For 12 oxygen interstitials, the maximum shift of a host atom and defect formation energy were calculated with MACE-MPA-0 in MACE 0.3.16 and collected in the table below.

```
crystal   crystal structure                            defect  max. shift of a host atom (Å)  defect formation energy (eV)
Mg                      fcc  O interstitial, cell of 28 atoms                            0.0                        -4.336
Ca3LaSi8              P-4m2  O interstitial, cell of 25 atoms                            0.3                        -3.688
Si                  diamond  O interstitial, cell of 33 atoms                            0.4                        -2.379
SiGe2Sn               P-4m2  O interstitial, cell of 33 atoms                            0.6                        -2.373
YB2                  P6/mmm  O interstitial, cell of 25 atoms                            0.3                        -1.908
InAu7O4                C2/m  O interstitial, cell of 37 atoms                            1.9                        -1.740
Ga2InP3               I-4m2  O interstitial, cell of 31 atoms                            0.5                        -1.548
Ge                    Pm-3m  O interstitial, cell of 33 atoms                            0.1                         0.184
CsKBr2                 R-3m  O interstitial, cell of 29 atoms                            0.5                         0.642
Sc4InN5                C2/m  O interstitial, cell of 31 atoms                            0.5                         1.121
SiGe5N8                 I-4  O interstitial, cell of 29 atoms                            0.6                         1.227
NbC               rock salt  O interstitial, cell of 33 atoms                            0.2                         2.104
```

Knowing the maximum shift of a host atom of a crystal here gave no clear indication of its defect formation energy. Only neutral defects were considered, and each energy assumes that atoms were exchanged with the pure elements.